The calculations used PBE in the unnamed plane-wave code and cover 16 crystals that contain strontium. For each, the table gives the elastic constant C33 and density.

```
crystal               C33 (GPa)  density (g/cm³)
Ba2SrHf3O9 (P4/mmm)       314.6             7.85
SrHfO3 (P4/mbm)           346.4             7.44
Sr2GaSbO6 (P4/mmm)        215.1             5.98
SrCaSn2O6 (P4/mmm)        284.9             5.62
SrCaGe2O6 (P4/mmm)        286.3             5.50
Sr2TiNbO6 (P4/mmm)        327.7             5.33
Sr2NbAlO6 (P4/mmm)        258.4             5.27
Sr2ZrVO6 (P4/mmm)         304.0             5.26
Sr3LiSbO6 (R-3c)          172.1             5.08
BaSr2MgGe2O8 (P-3m1)      233.7             5.04
SrTiO3 (I4/mcm)           309.8             5.00
Sr6GaN5 (P6_3/mcm)        126.4             4.34
SrCaO2 (R-3m)             180.9             4.20
Sr3AlN3 (P6_3/m)          120.3             4.04
SrCa2F6 (I4/mmm)          142.2             3.50
SrLiN (P4_2/mmc)          107.2             3.30
```

- The density mostly increases with the elastic constant C33, so a higher elastic constant C33 usually means a higher density.
- The tendency does not hold for SrTiO3 and Sr2GaSbO6. Although SrTiO3 has a higher elastic constant C33, 309.8 GPa compared with 215.1 GPa, its density of 5.00 g/cm³ is lower than the 5.98 g/cm³ of Sr2GaSbO6.
- Across the table, the elastic constant C33 spans from 107.2 GPa for SrLiN up to 346.4 GPa for SrHfO3.
- Averaged over the 12 crystals that contain oxygen, the elastic constant C33 is 269.5 GPa, against 124.0 GPa for the rest.